Computed basal-plane lattice thermal conductivity at 300 K, effective electron mass and minimum optical phonon frequency for crystals of space group P3m1 that contain nitrogen

For 8 crystals of space group P3m1 that contain nitrogen, the basal-plane lattice thermal conductivity at 300 K, effective electron mass and minimum optical phonon frequency have been calculated with r2SCAN, using the unnamed code. The results are collected in the table below.

| crystal | basal-plane lattice thermal conductivity at 300 K (W/(m K)) | electron mass (mₑ) | min. optical phonon at Γ (cm⁻¹) |
|---|---|---|---|
| ScAl5N6 | 141 | 0.99 | 87.8 |
| Al3Ga2InN6 | 126 | 0.27 | 70.0 |
| Ga5InN6 | 113 | 0.16 | 62.9 |
| ScGa5N6 | 110 | 0.21 | 60.9 |
| AlGaInN3 | 94 | 0.16 | 90.9 |
| Al3GaIn2N6 | 92 | 0.20 | 59.3 |
| ScIn5N6 | 76 | 0.10 | 49.4 |
| AlGaIn4N6 | 61 | 0.08 | 51.9 |

The values of effective electron mass are bounded by those of ScAl5N6 and AlGaIn4N6, at 0.99 mₑ and 0.08 mₑ respectively. Where the effective electron mass is larger, the basal-plane lattice thermal conductivity at 300 K is usually higher too. Al3GaIn2N6 and Ga5InN6 form an exception: the larger effective electron mass belongs to Al3GaIn2N6 (0.20 mₑ, compared with 0.16 mₑ), whereas its basal-plane lattice thermal conductivity at 300 K (92 W/(m K)) is lower than that of Ga5InN6 (113 W/(m K)). In the series ScAl5N6 0.99 mₑ, ScGa5N6 0.21 mₑ, ScIn5N6 0.10 mₑ, only one element changes, moving down a single group of the periodic table, and the effective electron mass falls at each step. Averaged over the 3 crystals that contain scandium, the effective electron mass is 0.43 mₑ. For the remaining crystals the mean is 0.17 mₑ.